The table lists the effective electron mass, formation energy and lattice parameter a of 6 crystals of space group P-6m2 that contain tellurium, calculated with rev-vdW-DF2 in VASP.

```json
[
  {"crystal": "WMoTe4", "electron mass (mₑ)": 0.459, "formation energy (eV/atom)": -0.1545, "a (Å)": 3.53},
  {"crystal": "W3MoTe8", "electron mass (mₑ)": 0.465, "formation energy (eV/atom)": -0.1029, "a (Å)": 3.54},
  {"crystal": "WMo3Te6Se2", "electron mass (mₑ)": 0.564, "formation energy (eV/atom)": -0.2921, "a (Å)": 3.48},
  {"crystal": "WMo3Te8", "electron mass (mₑ)": 0.491, "formation energy (eV/atom)": -0.2054, "a (Å)": 3.53},
  {"crystal": "AlInTe2", "electron mass (mₑ)": 0.312, "formation energy (eV/atom)": -0.3179, "a (Å)": 4.21},
  {"crystal": "Mo2Te3Se", "electron mass (mₑ)": 0.667, "formation energy (eV/atom)": -0.3418, "a (Å)": 3.47}
]
```

A larger effective electron mass is, for most entries, accompanied by a smaller lattice parameter a. The trend does not hold for W3MoTe8 and WMoTe4. Although the effective electron mass of W3MoTe8, 0.465 mₑ, is larger than that of WMoTe4, 0.459 mₑ, the lattice parameter a of W3MoTe8 (3.54 Å) is larger than that of WMoTe4 (3.53 Å).